Volume per atom, formation energy and maximum atomic spin moment of crystals that contain oxygen

The table lists the volume per atom, formation energy and maximum atomic spin moment of 7 crystals that contain oxygen, calculated with PBE+U in VASP 6.6.1.

| crystal | structure | volume per atom (Å³) | formation energy (eV/atom) | max. spin moment of an atom (μB) |
|---|---|---|---|---|
| Na3MnFe3O8 | R-3m | 11.53 | −1.85 | 4.3 |
| La2CrCoO6 | R-3 | 11.72 | −2.89 | 2.9 |
| Fe2AgRh3O8 | R3m | 11.77 | −1.21 | 4.2 |
| Nb2ZnCo2O8 | C2/c | 12.88 | −2.31 | 2.7 |
| Ba4SrV5O15 | P1 | 13.38 | −2.89 | 1.8 |
| LiCrMo2O8 | P-1 | 13.83 | −2.19 | 2.9 |
| Ni6GeO8 | P6_3mc | 16.01 | −0.94 | 1.7 |

Of all entries, Na3MnFe3O8 has the largest maximum atomic spin moment, at 4.3 μB, and Ni6GeO8 the smallest, at 1.7 μB. Where the maximum atomic spin moment is larger, the volume per atom is mostly smaller. The tendency fails for LiCrMo2O8 and Nb2ZnCo2O8. Although LiCrMo2O8 has the larger maximum atomic spin moment (2.9 μB against 2.7 μB), its volume per atom is larger (13.83 Å³ against 12.88 Å³).